Band gap, formation energy, density and mean nearest-neighbour distance of crystals that contain oxygen

Listed are 16 crystals that contain oxygen with their band gap, formation energy, density and mean nearest-neighbour distance, as calculated with LDA in CP2K 2026.2.

| crystal | band gap (eV) | formation energy (eV/atom) | density (g/cm³) | mean nearest-neighbour distance (Å) |
|---|---|---|---|---|
| Si3GeO8 (Pmmm) | 4.27 | −2.768 | 4.92 | 1.77 |
| Ca3SO6 (P2_1/m) | 3.52 | −2.720 | 3.19 | 1.85 |
| AlGa2Cu3O6 (C2/m) | 1.30 | −1.798 | 6.05 | 1.87 |
| GaIn3Cu4O8 (C2/m) | 0.34 | −1.334 | 6.47 | 1.89 |
| Mg2Cu3O5 (Imm2) | 0.00 | −1.402 | 4.73 | 1.92 |
| ZrSnO4 (I4_1/a) | 3.50 | −2.802 | 6.85 | 1.98 |
| Sc2O3 (R-3) | 4.13 | −3.857 | 3.89 | 2.03 |
| ZnPbO2 (Pmma) | 0.70 | −1.198 | 7.29 | 2.06 |
| ZnNiO2 (R-3m) | 0.26 | −1.116 | 7.22 | 2.07 |
| ZrO2 (rutile) | 3.51 | −3.738 | 5.49 | 2.08 |
| CdNiO2 (R-3m) | 0.00 | −0.873 | 8.05 | 2.13 |
| KScO2 (R-3m) | 3.46 | −3.127 | 3.73 | 2.25 |
| CsKAg2O2 (Immm) | 1.52 | −0.875 | 5.04 | 2.26 |
| LaBiS2O (P4/nmm) | 0.73 | −1.885 | 6.48 | 2.51 |
| Ca6GeSnO2 (P4/mmm) | 0.00 | −1.759 | 3.74 | 2.53 |
| Pb2SO (P-4m2) | 0.00 | −0.559 | 8.93 | 2.57 |

Where the formation energy is higher, the band gap is mostly smaller. The trend does not hold for CsKAg2O2 and Ca6GeSnO2. With −0.875 eV/atom against −1.759 eV/atom, the formation energy of CsKAg2O2 is higher, while its band gap, 1.52 eV against 0.00 eV, is larger. The tendency also fails for Si3GeO8 and ZrO2. With formation energy values of −2.768 eV/atom and −3.738 eV/atom, Si3GeO8 has the higher formation energy, yet its band gap, 4.27 eV, is larger than that of ZrO2, 3.51 eV.